# Results on minimum direct gaps for crystals of four elements

Calculations with HSE06@PBE in GPAW have now been completed for 11 crystals of four elements, and the table presents the resulting minimum direct gaps. The geometries were not relaxed in the present calculations. They had been relaxed earlier with PBE. The column for mean atomic mass requires no calculation, since it is determined by the formula.

```
crystal,structure,mean atomic mass (u),minimum direct gap (eV)
RbKAu6S4,Cm,120,2.3
Rb2Sr2I3Cl3,Pmmm,83,4.7
RbKBi2O4,C2,76,3.1
Ga2In2SeS3,Pm,68,2.4
BaSrHf2O6,Imm2,68,5.7
GeSnSb4S8,P1,67,2.0
Sr2TaBiO6,Pmm2,66,3.3
SiGe2SnS5,Cm,50,1.7
Na3Ta2NbO9,P-3m1,45,4.0
SrHfAl2O6,Imm2,42,5.9
MoSnH2O6,R-3,31,3.6
```

For these crystals, mean atomic mass and minimum direct gap appear to vary independently of each other. For the 4 entries that contain sulfur, the mean minimum direct gap amounts to 2.1 eV, as against 4.3 eV for the remainder. An almost identical mean atomic mass, 68 u for BaSrHf2O6 and 67 u for GeSnSb4S8, does not lead to a similar minimum direct gap. The values are 5.7 eV and 2.0 eV.